# Calculated bulk modulus and volume per atom of crystals that contain germanium

This table gives bulk modulus and volume per atom for 13 crystals that contain germanium, all values calculated with MACE-MPA-0 in MACE 0.3.16. Such calculations leave open whether every one of these crystals can be made, and some are known only on paper.

| crystal | structure | bulk modulus (GPa) | volume per atom (Å³) |
|---|---|---|---|
| V2Mo2Si5Ge3 | Amm2 | 192.68 | 13.8 |
| Ti3Co3Si2Ge | P-6 | 186.54 | 13.2 |
| Mo3SiGe5 | C2 | 186.09 | 15.1 |
| SiGeSn6O16 | Pmmm | 184.07 | 11.6 |
| PdPtSiGe | P2_1 | 144.17 | 15.8 |
| Ni2PtRuGe4 | Pm | 136.13 | 15.0 |
| In2SiGeO7 | Cm | 129.20 | 12.9 |
| GeSn4C3 | Amm2 | 114.05 | 19.1 |
| Na2Ga2Si3GeO12 | P1 | 106.52 | 11.2 |
| Li4SiGeO6 | Cm | 74.92 | 10.7 |
| Li4Hg2SiGeO8 | Pm | 72.08 | 12.2 |
| NbGaGeC | P3m1 | 68.51 | 17.0 |
| SiGe2Sn3 | P3m1 | 58.52 | 28.0 |

The highest bulk modulus, 192.68 GPa, belongs to V2Mo2Si5Ge3, the lowest, 58.52 GPa, to SiGe2Sn3. Volume per atom and bulk modulus are not clearly related in these crystals.